What you see in the table are the band gap, mean nearest-neighbour distance and density of 6 crystals of space group P6_3/mmc that contain oxygen, calculated with revTPSS using VASP. The mean atomic mass is not a calculated result. It follows directly from the formula.

| crystal | band gap (eV) | mean nearest-neighbour distance (Å) | mean atomic mass (u) | density (g/cm³) |
|---|---|---|---|---|
| SiO2 | 5.8 | 1.6132 | 20.0 | 1.929 |
| CuScO2 | 2.4 | 1.9162 | 35.1 | 4.506 |
| SnO2 | 1.8 | 1.9226 | 50.2 | 2.859 |
| ScAuO2 | 1.9 | 2.0691 | 68.5 | 8.155 |
| ScAgO2 | 2.2 | 2.0901 | 46.2 | 5.498 |
| SrTiO3 | 1.9 | 2.0970 | 36.7 | 4.866 |

As a rough pattern, crystals with a larger mean nearest-neighbour distance also tend to have a higher density, though not every pair follows it. Not every pair fits. For SrTiO3 the mean nearest-neighbour distance is 2.0970 Å and for ScAuO2 it is 2.0691 Å, so SrTiO3 is ahead there. Its density, however, is lower: 4.866 g/cm³ for SrTiO3, 8.155 g/cm³ for ScAuO2. The density spans from 1.929 g/cm³ for SiO2 up to 8.155 g/cm³ for ScAuO2.